A table of volume per atom and maximum zone-centre phonon frequency without LO shift for crystals that contain gallium

We calculated the volume per atom and maximum zone-centre phonon frequency without LO shift of 12 crystals that contain gallium with SevenNet-l3i5+D3(BJ), using SevenNet. The table shows the results.

| crystal | structure | volume per atom (Å³) | max. phonon at Γ, no LO shift (cm⁻¹) |
|---|---|---|---|
| Ga4TeSe3 | P3m1 | 26.25 | 273.72 |
| YGaN2 | C2/m | 12.22 | 622.76 |
| GaIn3Te2Se2 | P3m1 | 31.40 | 239.72 |
| GaNO4 | I-4 | 11.13 | 875.45 |
| Ga2SiO5 | Pnnm | 11.86 | 1019.32 |
| GaIn5Se6 | Cm | 28.88 | 246.04 |
| GaCu2BSe4 | I-4 | 19.08 | 548.48 |
| GaInCu2O4 | P-3m1 | 12.45 | 712.62 |
| Ca2TaGaO6 | I4/m | 11.70 | 836.32 |
| GaIn2Se2S | Cm | 27.23 | 282.33 |
| ScZn3GaO6 | R3m | 12.00 | 703.94 |
| RbGaH8N4 | P4/n | 10.27 | 3477.93 |

As a tendency, the maximum zone-centre phonon frequency without LO shift decreases as the volume per atom increases, so crystals with a larger volume per atom mostly show a lower maximum zone-centre phonon frequency without LO shift. Ga2SiO5 goes against this tendency: its volume per atom is larger than that of GaNO4 (11.86 Å³ against 11.13 Å³), yet its maximum zone-centre phonon frequency without LO shift is higher (1019.32 cm⁻¹ against 875.45 cm⁻¹). Taking the 5 crystals that contain selenium separately, their mean volume per atom is 26.57 Å³, compared with 11.66 Å³ for the remaining crystals. Among these crystals, the volume per atom is largest for GaIn3Te2Se2 (31.40 Å³) and smallest for RbGaH8N4 (10.27 Å³).